## Crystals that contain aluminium: density of states near the Fermi level and Fermi velocity

For this report, 10 crystals that contain aluminium were studied. Their density of states near the Fermi level and Fermi velocity, as calculated with r2SCAN in VASP, are shown in the table. The crystal structures used here had been relaxed beforehand with a different method, LDA. The mean atomic mass is included for comparison. It is found from the formula rather than from the calculations.

```
crystal    structure  DOS within 0.2 eV of the Fermi level (states/eV per atom)  mean atomic mass (u)  mean Fermi velocity (×10⁵ m/s)
NbAlN2          R-3m                                                       0.22                    37                            4.79
Al2AgAu         Cmmm                                                       0.25                    90                            9.38
Al2SbP            Cm                                                       0.33                    52                            9.49
Al2CuAg         P4mm                                                       0.34                    56                            8.80
AlIr            R-3m                                                       0.47                   110                            7.62
TaMnAlPt       F-43m                                                       0.58                   114                            2.65
TaMnAlNi       F-43m                                                       0.69                    80                            3.11
TaMnAlRu       F-43m                                                       0.73                    91                            2.29
AlRu       CsCl type                                                       0.73                    64                            5.96
Ce3Al     Cu3Au type                                                       2.65                   112                            1.45
```

On the whole, the Fermi velocity tends to be lower where the density of states near the Fermi level is higher. Al2CuAg departs from this tendency: its density of states near the Fermi level is higher than that of NbAlN2 (0.34 states/eV per atom against 0.22 states/eV per atom), yet its Fermi velocity is higher (8.80 ×10⁵ m/s against 4.79 ×10⁵ m/s). The highest Fermi velocity is found for Al2SbP and the lowest for Ce3Al, with values of 9.49 ×10⁵ m/s and 1.45 ×10⁵ m/s. The 3 crystals that contain tantalum have a mean Fermi velocity of 2.68 ×10⁵ m/s, while the others have a mean Fermi velocity of 6.78 ×10⁵ m/s.